This memo covers 11 crystals of space group R-3m. For each one the table gives the formation energy, density and mean nearest-neighbour distance, calculated with PET-MAD-S 1.6 in UPET.

| crystal | formation energy (eV/atom) | density (g/cm³) | mean nearest-neighbour distance (Å) |
|---|---|---|---|
| Zr3HfN4 | −1.97 | 8.760 | 2.2759 |
| Zn2AsI | −0.22 | 6.185 | 2.7040 |
| Y5Al2N7 | −1.65 | 5.508 | 2.3295 |
| In2Se3 | −0.06 | 6.200 | 2.8053 |
| NaAgBr2 | −1.22 | 4.781 | 2.9202 |
| TiNbSi2 | −0.39 | 4.972 | 2.5332 |
| LuGaN2 | −1.11 | 10.052 | 2.2184 |
| LiCu | 0.02 | 4.825 | 2.5745 |
| SrMgS2 | −2.04 | 3.284 | 2.7550 |
| CuBiH4 | 0.60 | 7.461 | 1.8475 |
| ZrHf2SnH8 | −0.25 | 7.889 | 2.0235 |

Sorting the table by mean nearest-neighbour distance puts most crystals in roughly the reverse order by density, so a larger mean nearest-neighbour distance usually means a lower density. One exception is In2Se3: its mean nearest-neighbour distance is larger than that of TiNbSi2 (2.8053 Å against 2.5332 Å), yet its density is higher (6.200 g/cm³ against 4.972 g/cm³). Zr3HfN4 and CuBiH4 do not follow the tendency either. With 2.2759 Å against 1.8475 Å, Zr3HfN4 has the larger mean nearest-neighbour distance, but its density is higher, at 8.760 g/cm³ compared with 7.461 g/cm³ for CuBiH4.